Crystals that contain aluminium: Drude plasma energy, maximum atomic spin moment and degree of spin polarisation near the Fermi level

The table holds 11 crystals that contain aluminium. It lists their Drude plasma energy, maximum atomic spin moment and degree of spin polarisation near the Fermi level. VASP 6.6.1 was used to compute these with PBE.

| crystal | structure | Drude plasma energy (eV) | max. spin moment of an atom (μB) | degree of spin polarisation (%) |
|---|---|---|---|---|
| Al3CoAg | R3m | 6.138 | 1.067 | 34 |
| AlFe | CsCl type | 5.679 | 0.734 | 76 |
| Al3Co2Ni | P-3m1 | 5.051 | 0.525 | 18 |
| Al2Co2Cu | I4/mmm | 4.834 | 1.225 | 54 |
| TiAl2Cu | Imm2 | 4.675 | 0.134 | 3 |
| Al2CoNi2Pt | P4mm | 4.286 | 1.233 | 42 |
| TiAl2Co | R-3m | 4.033 | 0.772 | 24 |
| Mn3AlC | Pm-3m | 3.378 | 1.352 | 42 |
| NbMn2Al | Heusler | 2.923 | 1.202 | 97 |
| Ti2AlCo | R3m | 2.893 | 0.354 | 13 |
| TiAl2Co | P3m1 | 2.461 | 0.519 | 30 |

The highest Drude plasma energy belongs to Al3CoAg, with 6.138 eV. The lowest belongs to TiAl2Co (P3m1), with 2.461 eV. Knowing the Drude plasma energy does not help to predict the degree of spin polarisation near the Fermi level for these crystals. NbMn2Al and Ti2AlCo have nearly the same Drude plasma energy, 2.923 eV and 2.893 eV. Their degree of spin polarisation near the Fermi level differs clearly, 97 % against 13 %.